**Work function and density of states near the Fermi level of films that contain carbon, computed values**

The table below lists the work function and density of states near the Fermi level of 10 films that contain carbon, all calculated with PW91 in SIESTA. Before these calculations, all structures were relaxed with PBEsol.

| crystal | crystal structure | film | work function (eV) | DOS within 0.2 eV of the Fermi level (states/eV per atom) |
|---|---|---|---|---|
| TaNbC2(110) | – | 11 Å, Nb at the surface | 3.455 | 0.3 |
| Sc3CoC4(100) | Immm | 3.4 Å | 2.031 | 0.8 |
| ZrTi2C(11-20) | P6_3/mmc | 6.1 Å | 2.669 | 1.2 |
| HfWC(11-20) | P3m1 | 6.2 Å | 3.010 | 0.6 |
| ZrV2CN2(11-20) | P3m1 | 4.5 Å | 3.362 | 0.6 |
| Ta2NbC3(110) | I4/mmm | 8.9 Å | 3.430 | 0.3 |
| Si3C(100) | Pmn2_1 | 8.4 Å | 4.713 | 0.2 |
| ZrTiC(11-20) | R3m | 4.8 Å | 2.650 | 1.0 |
| Ti2CN(10-10) | R-3m | 5.2 Å | 3.619 | 0.6 |
| Ta2CN(100) | Imm2 | 4.5 Å | 3.728 | 0.7 |

The density of states near the Fermi level ranges from 0.2 states/eV per atom for Si3C(100) up to 1.2 states/eV per atom for ZrTi2C(11-20). The density of states near the Fermi level and the work function tend to move in opposite directions: where the density of states near the Fermi level is higher, the work function is mostly smaller. Ta2CN(100) and Ta2NbC3(110) go against this: Ta2CN(100) has the higher density of states near the Fermi level of the two (0.7 states/eV per atom against 0.3 states/eV per atom), yet its work function is larger (3.728 eV against 3.430 eV). The 3 crystals that contain zirconium have a mean density of states near the Fermi level of 0.9 states/eV per atom, while the remaining ones average 0.5 states/eV per atom.